With PBE in VASP 6.6.1, the volume per atom, density and density of states near the Fermi level were calculated for 10 crystals that contain niobium. The table collects the results. No calculation is needed for the mean atomic mass, which follows from the formula alone.

```
crystal    structure  volume per atom (Å³)  mean atomic mass (u)  density (g/cm³)  DOS within 0.2 eV of the Fermi level (states/eV per atom)
TaNbMo3          R3m                 16.66                112.34             11.2                                                        0.5
NbGaRhRu        P4mm                 14.98                 91.65             10.2                                                        0.7
ZrNbPb2O6       I4mm                 14.31                 69.45              8.1                                                        0.4
CsSrNbWO6      F-43m                 13.55                 59.33              7.3                                                        0.3
Ba2TiNbO6      Fm-3m                 13.51                 51.14              6.3                                                        0.2
NbSiC2         P-4m2                 12.48                 36.25              4.8                                                        0.7
TaNb2C3         Immm                 11.37                 67.13              9.8                                                        0.3
Ta2NbC3       I4/mmm                 11.24                 81.81             12.1                                                        0.3
TiNb4N5       I4/mmm                 10.58                 48.95              7.7                                                        0.5
Ti2NbN3         Immm                 10.01                 38.44              6.4                                                        0.4
```

- Across the table, a higher mean atomic mass is mostly found in crystals whose volume per atom is larger.
- Not every pair follows this. CsSrNbWO6 has a larger volume per atom than Ta2NbC3, 13.55 Å³ against 11.24 Å³, yet its mean atomic mass is lower: 59.33 u against 81.81 u.
- Averaged over the 3 crystals that contain titanium, the volume per atom is 11.37 Å³, against 13.51 Å³ for the rest.